Calculations with PET-MAD-S 1.6 in UPET gave the elastic constant C11, longitudinal speed of sound and formation energy of 12 crystals of space group R3m, which are listed in the table.

```
crystal	C11 (GPa)	longitudinal speed of sound (km/s)	formation energy (eV/atom)
SiPb3	57.0	2.7	0.35
MgPbAsP	78.7	3.8	-0.17
NaLiBrCl	45.1	4.1	-1.97
Ge9Sn	102.6	4.3	0.03
AlInSbN	101.2	4.4	-0.10
Ga5As4P	129.3	4.9	-0.45
Si6SnPb	125.9	5.3	0.22
Si6Ge7Sn	135.1	5.6	0.04
Y4GaN5	174.0	5.8	-1.39
VMoC2	264.8	6.9	0.17
NbMoSiC	301.7	6.9	-0.31
ScAl2InN4	449.2	8.7	-1.17
```

The highest formation energy in the table belonged to SiPb3 (0.35 eV/atom), the lowest to NaLiBrCl (−1.97 eV/atom). No clear connection between the longitudinal speed of sound and the formation energy appeared in these data. The 4 crystals that contain silicon averaged 0.07 eV/atom in formation energy, while all other crystals averaged −0.63 eV/atom.